**Calculated formation energy and minimum direct gap of crystals of four elements**

Using GPAW with r2SCAN, we computed the formation energy and minimum direct gap for a set of 9 crystals of four elements, listed in the table that follows.

\begin{tabular}{lrrr}
\hline
crystal & structure & formation energy (eV/atom) & minimum direct gap (eV) \\
\hline
LaTaPb2O6 & P4/mmm & -2.0978 & 0.292 \\
ZnInAsTe & R3m & -0.4777 & 0.614 \\
Mg2CdGeO4 & Cm & -1.7460 & 1.352 \\
YSc2In3N6 & C2/m & -0.9906 & 2.516 \\
Ti2SiGeO8 & I-4 & -2.6952 & 2.974 \\
Sr2HfTiO6 & Pmm2 & -3.5069 & 3.066 \\
ScTaPb2O6 & Pmm2 & -2.5681 & 3.226 \\
LaYNb2O8 & P2 & -3.4544 & 4.066 \\
YSc2AlO6 & R32 & -3.4755 & 4.177 \\
\hline
\end{tabular}

As a rule, though not without exceptions, a crystal with a higher formation energy in this table has a smaller minimum direct gap. Compare YSc2In3N6 with LaTaPb2O6: the formation energy is higher for YSc2In3N6 (-0.9906 eV/atom against -2.0978 eV/atom), while the minimum direct gap is larger (2.516 eV against 0.292 eV). ZnInAsTe stands out with the highest formation energy in the table (-0.4777 eV/atom), and Sr2HfTiO6 has the lowest formation energy (-3.5069 eV/atom).

Whether all of these crystals can be made is not something calculations of this kind can answer. Some exist only on paper.